Table of work function and density of states near the Fermi level for sheets that contain niobium

This table covers work function and density of states near the Fermi level for 10 sheets that contain niobium. The numbers come from calculations. They were run in CP2K with PBE. The crystal structures were relaxed beforehand with PBE+D3(BJ).

```
crystal                             form  work function (eV)  DOS within 0.2 eV of the Fermi level (states/eV per atom)
NbSe2      turned 180°, Se over a hollow               5.567                                                      0.847
ScNbS4                      single layer               6.238                                                      0.101
NbSbS4                          2 layers               5.603                                                      0.178
TaNbS2O2                    single layer               6.096                                                      0.388
NbSnS4                      single layer               5.779                                                      0.455
Nb3Se2S4                    single layer               5.863                                                      0.853
TaNbPdSe6                   single layer               5.223                                                      0.175
NbS2         parallel, S over a deeper S               5.489                                                      0.575
NbO2                            4 layers               7.479                                                      0.676
TaNbPdS6                    single layer               5.689                                                      0.159
```

The top value of the density of states near the Fermi level belongs to Nb3Se2S4: 0.853 states/eV per atom. The bottom value belongs to ScNbS4: 0.101 states/eV per atom. The work function and the density of states near the Fermi level show no clear relation in this table. Consider the crystals that contain tantalum. There are 3 of them. On average their density of states near the Fermi level is 0.241 states/eV per atom, against 0.526 states/eV per atom for the others. The work function of NbSe2 is 5.567 eV. The work function of NbSbS4 is 5.603 eV, nearly the same. The density of states near the Fermi level is 0.847 states/eV per atom for NbSe2 and 0.178 states/eV per atom for NbSbS4.